# Computed mean nearest-neighbour distance and surface energy, films that contain silicon

This table gives calculated mean nearest-neighbour distance and surface energy of 9 films that contain silicon. The calculations were done with PET-OMAD-S in UPET.

```
crystal          crystal structure    film  mean nearest-neighbour distance (Å)  surface energy (J/m²)
BaCaSi4(110)                C222_1   6.5 Å                                 2.61                    0.6
Si2Ge5C(11-20)                P3m1   3.8 Å                                 2.16                    0.8
SrAl2Si2(11-20)              P-3m1   4.2 Å                                 2.58                    0.9
Si3Ge4C(11-20)                P3m1   7.6 Å                                 2.21                    0.9
ZnSiN2(11-20)                  R3m   9.3 Å                                 1.76                    1.1
Ta3SiGe5(001)                   C2   6.8 Å                                 2.63                    1.7
NiPdSi2(010)                Pmn2_1  21.5 Å                                 2.33                    1.8
NbSi2(0001)                 P6_422   6.6 Å                                 2.55                    2.1
CoNiSi2(010)                Pmc2_1   5.8 Å                                 2.21                    3.3
```

No crystal in the table exceeds the mean nearest-neighbour distance of Ta3SiGe5(001), 2.63 Å, and none falls below that of ZnSiN2(11-20), 1.76 Å. Compared crystal by crystal, mean nearest-neighbour distance and surface energy follow no recognizable pattern. BaCaSi4(110) and Ta3SiGe5(001) nearly match in mean nearest-neighbour distance (2.61 Å and 2.63 Å), whereas their surface energies stand clearly apart at 0.6 J/m² and 1.7 J/m².